Calculated change in volume per atom, distance to the site's neighbours and maximum gap near the Fermi level of point defects in crystals that contain silicon

The following table contains change in volume per atom, distance to the site's neighbours and maximum gap near the Fermi level for 8 point defects in crystals that contain silicon. The values were calculated with the unnamed plane-wave code at the r2SCAN level.

```
crystal       crystal structure                                                                defect  change in volume (%)  mean distance to neighbours (Å)  max. gap near the Fermi level (eV)
CdSiSnO5                   C2/c                                            Ga-doped, cell of 32 atoms                  1.83                           1.8329                                 2.6
SnSiO4                     Cmmm                                            In-doped, cell of 48 atoms                  0.75                           2.0979                                 3.0
ZnSiO3                      R-3                                                                25% Sn                  6.92                           2.0198                                 3.8
BaCuSi2P3                P2_1/m                                            La-doped, cell of 42 atoms                 -2.90                           3.3014                                 0.5
SrSiO3                     C2/c                                            In-doped, cell of 30 atoms                  2.98                           2.0185                                 4.1
Na2La2Si3O10             I4/mmm                                                                 10% F                  1.01                           1.7957                                 2.6
HfSiC2                   P6_3mc  Ga-doped, +0.8% biaxial strain in the (0001) plane, cell of 32 atoms                  0.46                           2.0969                                 1.4
CdCu2SiTe4                I-42m                                            As-doped, cell of 32 atoms                 -1.56                           2.4190                                 0.7
```

The maximum gap near the Fermi level is mostly larger where the change in volume per atom is larger. Against this trend, the maximum gap near the Fermi level of Ga-doped CdSiSnO5 (2.6 eV) is smaller than that of In-doped SnSiO4 (3.0 eV), even though the change in volume per atom of Ga-doped CdSiSnO5 (1.83 %) is larger than that of In-doped SnSiO4 (0.75 %). The maximum gap near the Fermi level ranges from 0.5 eV for La-doped BaCuSi2P3 to 4.1 eV for In-doped SrSiO3.